For 12 crystals that contain barium, we calculated the volume per atom and phonon-limited resistivity at 300 K with PBEsol in the unnamed plane-wave code, and the results are gathered in the table below.

```
crystal,volume per atom (Å³),resistivity from phonons at 300 K (μΩ cm)
BaNbO3 (cubic perovskite),13.51,9
BaTaO3 (cubic perovskite),13.49,9
BaSrTiNbO6 (F-43m),12.71,15
BaCuSn3 (I4mm),25.98,17
BaAl4 (I4/mmm),22.92,24
BaGa3Pt (I4mm),21.26,26
BaRu2As2 (I4/mmm),20.69,26
BaIn2 (Imma),31.15,37
BaScO3 (cubic perovskite),14.23,48
BaZnSi (P6_3/mmc),25.85,69
BaSi2 (R-3m),26.47,82
BaAlGa (P-6m2),28.82,115
```

The volume per atom of BaCuSn3 (25.98 Å³) is close to that of BaZnSi (25.85 Å³). Their phonon-limited resistivity at 300 K, however, is quite different, 17 μΩ cm for BaCuSn3 and 69 μΩ cm for BaZnSi. Crystals with a larger volume per atom mostly have a higher phonon-limited resistivity at 300 K as well, although this is a tendency rather than a strict rule. Compare BaCuSn3 with BaScO3. Although the volume per atom of BaCuSn3 (25.98 Å³) is larger than that of BaScO3 (14.23 Å³), the phonon-limited resistivity at 300 K of BaCuSn3 (17 μΩ cm) is lower than that of BaScO3 (48 μΩ cm).